The following table reports calculated bulk modulus, minimum direct gap and Young's modulus for 14 crystals that contain barium, obtained with PBEsol in the unnamed code.

<table>
<tr><th>crystal</th><th>structure</th><th>bulk modulus (GPa)</th><th>minimum direct gap (eV)</th><th>Young's modulus (GPa)</th></tr>
<tr><td>BaCa2F6</td><td>P-3m1</td><td>74</td><td>6.965</td><td>78</td></tr>
<tr><td>BaCl2</td><td>P-62m</td><td>38</td><td>4.409</td><td>41</td></tr>
<tr><td>BaSeO3</td><td>P2_1/m</td><td>49</td><td>3.764</td><td>65</td></tr>
<tr><td>Ba3Zr2HfO9</td><td>P-3m1</td><td>165</td><td>3.442</td><td>251</td></tr>
<tr><td>BaHgO2</td><td>R-3m</td><td>52</td><td>2.674</td><td>34</td></tr>
<tr><td>BaSrHfSnO6</td><td>P4/nmm</td><td>163</td><td>2.559</td><td>249</td></tr>
<tr><td>BaSrZrTiO6</td><td>Pmmm</td><td>172</td><td>2.416</td><td>242</td></tr>
<tr><td>Ba2CaTi3O9</td><td>Cmmm</td><td>183</td><td>1.944</td><td>263</td></tr>
<tr><td>Ba3Ga2O6</td><td>I4/mmm</td><td>107</td><td>1.532</td><td>126</td></tr>
<tr><td>Ba3In2O6</td><td>I4/mmm</td><td>99</td><td>1.498</td><td>102</td></tr>
<tr><td>Ba2AlSbO6</td><td>P4/mmm</td><td>152</td><td>0.874</td><td>260</td></tr>
<tr><td>BaSrMg4Sb4</td><td>P2/m</td><td>40</td><td>0.834</td><td>65</td></tr>
<tr><td>BaW2Se6</td><td>C2/m</td><td>40</td><td>0.442</td><td>39</td></tr>
<tr><td>BaCd2As2</td><td>P-3m1</td><td>52</td><td>0.292</td><td>73</td></tr>
</table>

A higher Young's modulus is, for most of the crystals, accompanied by a higher bulk modulus. This trend is not without exceptions. Ba2AlSbO6 has a higher Young's modulus than BaSrZrTiO6 (260 GPa against 242 GPa), yet its bulk modulus is lower (152 GPa against 172 GPa). A further exception concerns BaSrMg4Sb4 and BaHgO2: BaSrMg4Sb4 has the higher Young's modulus (65 GPa against 34 GPa), yet its bulk modulus of 40 GPa is lower than the 52 GPa found for BaHgO2.